## Computed lattice parameter a, minimum optical phonon frequency, density and maximum zone-centre phonon frequency without LO shift of crystals with the fluorite structure

Calculations with SevenNet-l3i5 in SevenNet yield the lattice parameter a, minimum optical phonon frequency, density and maximum zone-centre phonon frequency without LO shift for 11 crystals with the fluorite structure. These values make up the table.

| crystal | a (Å) | min. optical phonon at Γ (cm⁻¹) | density (g/cm³) | max. phonon at Γ, no LO shift (cm⁻¹) |
|---|---|---|---|---|
| TiH2 | 4.425 | 1074 | 3.824 | 1257 |
| ScH2 | 4.778 | 1272 | 2.860 | 1387 |
| MnSi2 | 5.512 | 238 | 4.407 | 347 |
| RuSi2 | 5.688 | 116 | 5.675 | 271 |
| CoMo2 | 5.747 | 86 | 8.777 | 230 |
| AcH2 | 5.907 | 704 | 7.380 | 912 |
| TiSi2 | 5.953 | 265 | 3.276 | 314 |
| AlMo2 | 6.048 | -89 | 6.571 | 365 |
| PtW2 | 6.073 | 75 | 16.691 | 131 |
| ZrS2 | 6.302 | 187 | 4.122 | 227 |
| IrSn2 | 6.438 | 92 | 10.697 | 93 |

Among these crystals, ScH2 reaches the highest maximum zone-centre phonon frequency without LO shift. The crystal with the lowest maximum zone-centre phonon frequency without LO shift is IrSn2. The lattice parameter a and the maximum zone-centre phonon frequency without LO shift broadly run in opposite directions. One exception is AlMo2. Its lattice parameter a of 6.048 Å exceeds the 5.688 Å of RuSi2, but its maximum zone-centre phonon frequency without LO shift (365 cm⁻¹) is higher than that of RuSi2 (271 cm⁻¹). AcH2 and TiSi2 match closely in lattice parameter a, at 5.907 Å and 5.953 Å respectively. Their maximum zone-centre phonon frequencies without LO shift, 912 cm⁻¹ and 314 cm⁻¹, do not.

Some frequencies in the table are given as negative values. These values represent imaginary frequencies. They show that the structure is not stable in its present form.